Table: maximum shift of a host atom, density of states near the Fermi level and defect formation energy of oxygen interstitials

Below: maximum shift of a host atom, density of states near the Fermi level and defect formation energy for 8 oxygen interstitials, as calculated with r2SCAN in the unnamed code.

\begin{tabular}{lrrrrr}
\hline
crystal & crystal structure & defect & max. shift of a host atom (Å) & DOS within 0.4 eV of the Fermi level (states/eV per atom) & defect formation energy (eV) \\
\hline
Ba6Bi3O2 & I4/mmm & O interstitial, cell of 34 atoms & 0.427 & 0.646 & -2.149 \\
Ba2IrO4 & I4/mmm & O interstitial, cell of 36 atoms & 0.304 & 0.566 & 1.332 \\
BaIr2O6 & P-31m & O interstitial, cell of 28 atoms & 0.881 & 0.550 & 0.924 \\
AuSn4 & C2/c & O interstitial, cell of 31 atoms & 0.441 & 0.368 & -1.966 \\
YGa3Pt & I-4m2 & O interstitial, cell of 26 atoms & 0.250 & 0.337 & -2.445 \\
Cu & fcc & O interstitial, cell of 28 atoms & 0.160 & 0.259 & 0.118 \\
TaB & rock salt & O interstitial, cell of 33 atoms & 0.183 & 0.188 & 1.396 \\
FeTe2 & Pnnm & O interstitial, cell of 25 atoms & 0.533 & 0.143 & 0.148 \\
\hline
\end{tabular}

The highest defect formation energy in the table was found for the O interstitial in TaB, at 1.396 eV. The lowest defect formation energy was that of the O interstitial in YGa3Pt, at −2.445 eV. Across these crystals, the defect formation energy showed no clear dependence on the density of states near the Fermi level. The defects were neutral. Their energies were taken with atoms exchanged with the pure elements.